# Density of states near the Fermi level, change in volume per atom and substitution energy of arsenic-doped crystals: calculated values

Listed below are 15 arsenic-doped crystals together with their density of states near the Fermi level, change in volume per atom and substitution energy. These quantities were computed with PBE, and the calculations were run in Quantum ESPRESSO.

| crystal | crystal structure | defect | DOS within 0.4 eV of the Fermi level (states/eV per atom) | change in volume (%) | substitution energy (eV) |
|---|---|---|---|---|---|
| Ti3Sb | Pm-3n | As-doped, cell of 32 atoms | 1.48 | -1.26 | -0.43 |
| PdSe2 | Pa-3 | As-doped, cell of 24 atoms | 0.55 | -0.51 | -0.27 |
| Ba3Al3SiGe2 | R32 | As-doped, cell of 36 atoms | 0.52 | -0.04 | -0.63 |
| CaPd2Ge2 | I4/mmm | As-doped, cell of 25 atoms | 0.52 | 0.02 | -0.09 |
| Si6Ge5C | P3m1 | As-doped, cell of 36 atoms | 0.11 | 0.05 | 0.30 |
| Si5C | P3m1 | As-doped, cell of 24 atoms | 0.15 | 0.14 | 0.18 |
| AlMo6Si | Pm-3 | As-doped, cell of 32 atoms | 0.49 | 0.37 | 0.92 |
| Mo3Si | Pm-3n | As-doped, cell of 32 atoms | 0.51 | 0.40 | 1.18 |
| Ge3C | P-3m1 | As-doped, cell of 32 atoms | 0.18 | 0.63 | 0.36 |
| GePb | zinc blende | As-doped, cell of 32 atoms | 0.21 | 0.73 | -0.24 |
| CoIr2Si6 | P-3m1 | As-doped, cell of 36 atoms | 0.35 | 0.74 | 0.78 |
| Mo4BP2C | P-3m1 | As-doped, cell of 32 atoms | 0.65 | 0.84 | 0.55 |
| W2MoSi6 | Immm | As-doped, cell of 27 atoms | 0.17 | 1.02 | 1.26 |
| W3MoSi8 | P2/m | As-doped, cell of 24 atoms | 0.18 | 1.10 | 1.29 |
| PdPtSi2 | P4mm | As-doped, cell of 32 atoms | 0.26 | 1.27 | 1.14 |

Of all the entries, As-doped PdPtSi2 shows the largest change in volume per atom (1.27 %), while As-doped Ti3Sb shows the smallest change in volume per atom (-1.26 %). The table shows a tendency for the substitution energy to increase along with the change in volume per atom, such that crystals with a larger change in volume per atom mostly have a higher substitution energy. A counterexample is provided by As-doped Mo4BP2C and As-doped Mo3Si. With a change in volume per atom of 0.84 %, As-doped Mo4BP2C exceeds the 0.40 % of As-doped Mo3Si in this respect, yet its substitution energy is lower: 0.55 eV, as opposed to 1.18 eV for As-doped Mo3Si. The crystals As-doped GePb and As-doped CoIr2Si6 are almost equal in change in volume per atom (0.73 % and 0.74 %) but distinctly different in substitution energy (-0.24 eV and 0.78 eV). All defects considered are neutral, with energies given relative to the pure elements as the source and sink of atoms.